## Calculated formation energies of crystals that contain phosphorus

We calculate the formation energies of 17 crystals that contain phosphorus with PBEsol in GPAW, and the table below gives the results. We add the mean atomic mass from the formula. It is not a result of the calculations.

```
crystal            formation energy (eV/atom)  mean atomic mass (u)
MoP4 (C2/c)                            -0.421                  44.0
FeP4 (C2/c)                            -0.485                  35.9
ZnP2 (Pna2_1)                          -0.245                  42.4
Sn4As3P (Pm-3m)                        -0.099                  91.3
Ba3SbP (Pmm2)                          -0.806                 112.9
In2AsP (Ama2)                          -0.208                  83.9
Zn3Cu3P4 (P-43m)                        0.030                  51.1
ZnCd5Bi2P2 (Cmmm)                       0.130                 110.7
In7As2P3N2 (Cm)                        -0.058                  76.8
Ta3As2P (Imm2)                         -0.741                 120.6
NiP (Pbca)                             -0.527                  44.8
AlIn3Bi2P2 (P1)                        -0.044                 106.4
CdSnPN (P3m1)                           0.319                  69.0
CoWP (Pnma)                            -0.550                  91.2
TaNb3Bi2P2 (Pmm2)                      -0.268                 117.4
Mg3P2 (Pn-3m)                          -0.477                  27.0
In2B2SbP3 (Fmm2)                        0.141                  58.2
```

For these crystals, the formation energy tells us little about the mean atomic mass: the two show no clear relation. Ba3SbP gives the lowest formation energy we find in this table, -0.806 eV/atom, while CdSnPN gives the highest formation energy, 0.319 eV/atom.